Maximum atomic spin moment and substitution energy in a set of aluminium-doped crystals

We calculated the maximum atomic spin moment and substitution energy of 12 aluminium-doped crystals with PBE, using the unnamed code, and the results are collected in the table.

| crystal | crystal structure | defect | max. spin moment of an atom (μB) | substitution energy (eV) |
|---|---|---|---|---|
| KMn2As2 | I4/mmm | Al-doped, cell of 25 atoms | 3.126 | −0.387 |
| Na2CoSnO4 | C2/m | Al-doped, cell of 32 atoms | 2.321 | −4.280 |
| Ti2CoNiO6 | R3 | Al-doped, cell of 40 atoms | 2.307 | −4.665 |
| VFeB2 | Amm2 | Al-doped, cell of 28 atoms | 1.742 | 0.813 |
| TiNiO3 | R-3 | Al-doped, cell of 40 atoms | 1.456 | −4.643 |
| MgTiSnTe4 | – | Al-doped, sheet, cell of 28 atoms | 0.595 | 0.160 |
| Li2GeO3 | Cmc2_1 | Al-doped, cell of 36 atoms | 0.308 | −0.845 |
| Mg2SnO4 | Imma | Al-doped, cell of 28 atoms | 0.201 | −1.198 |
| TiSiO4 | P2 | Al-doped, cell of 36 atoms | 0.113 | 3.042 |
| Na2CO3 | C2/m | Al-doped, cell of 48 atoms | 0.100 | 1.032 |
| BeF2 | P3_121 | Al-doped, cell of 27 atoms | 0.091 | 2.444 |
| Mg2SiGeO6 | R3 | Al-doped, cell of 40 atoms | 0.061 | 1.757 |

The maximum atomic spin moment spans from 0.061 μB for Al-doped Mg2SiGeO6 up to 3.126 μB for Al-doped KMn2As2. There is an inverse tendency here: a larger maximum atomic spin moment usually comes with a lower substitution energy.

One exception is Al-doped KMn2As2 compared with Al-doped TiNiO3. Although the maximum atomic spin moment of Al-doped KMn2As2 is larger, at 3.126 μB against 1.456 μB, its substitution energy of −0.387 eV is higher than the −4.643 eV of Al-doped TiNiO3. A second exception concerns Al-doped VFeB2 and Al-doped Mg2SnO4. Al-doped VFeB2 has the larger maximum atomic spin moment, 1.742 μB against 0.201 μB, yet its substitution energy is higher than that of Al-doped Mg2SnO4, 0.813 eV against −1.198 eV. Grouping by whether they contain magnesium, we find a mean maximum atomic spin moment of 0.286 μB for the 3 that do and 1.285 μB for those that do not. Each defect is neutral, and its energy is for atoms exchanged with the pure elements.